### Point defects in crystals that contain sulfur: density of states near the Fermi level and distance to the site's neighbours

This table covers 18 point defects in crystals that contain sulfur. Their density of states near the Fermi level and distance to the site's neighbours were calculated in GPAW 26.7.0 at the r2SCAN level.

```
crystal     crystal structure                      defect  DOS within 0.4 eV of the Fermi level (states/eV per atom)  mean distance to neighbours (Å)
NaCu4S4                 P-3m1                      25% Cl                                                       0.74                           2.6457
NbSeS                       –                25% P, sheet                                                       0.63                           2.4535
NbS                   WC type                      25% Ta                                                       0.57                           2.5175
Co3S4                   Fd-3m                    16.7% Ni                                                       0.56                           2.1582
NbWTe2S2                    –               25% Ta, sheet                                                       0.54                           2.6168
ReMoTe2S2                Imm2                       25% P                                                       0.51                           2.3619
HfTeS                       –               25% Br, sheet                                                       0.35                           2.8020
Hf2TeSe2S                   –               25% Nb, sheet                                                       0.35                           2.6551
NbSnS2               P6_3/mmc                       25% O                                                       0.29                           2.2192
Cd3SeS2                I4/mmm                      25% As                                                       0.29                           2.7848
Zr2CS                P6_3/mmc                       25% N                                                       0.29                           2.2904
TaWS4                       –             12.5% Cl, sheet                                                       0.24                           2.5145
Re3MoTe4S4                R3m  Br-doped, cell of 24 atoms                                                       0.19                           2.5156
HfSnSe2S2                   –               25% Cl, sheet                                                       0.18                           2.7744
CrS2                     Pa-3                    12.5% Cl                                                       0.17                           2.5672
Sn4Te2SeS5                 Cm                       25% I                                                       0.15                           3.1955
ZrHfGe2S2                P4mm   P-doped, cell of 24 atoms                                                       0.15                           2.6851
CuAsS                    Pnma                      25% Zn                                                       0.10                           2.3934
```

Here the density of states near the Fermi level does not follow the distance to the site's neighbours in any obvious way. The largest distance to the site's neighbours in the table belongs to Sn4Te2SeS5 with 25% I (3.1955 Å), the smallest to Co3S4 with 16.7% Ni (2.1582 Å).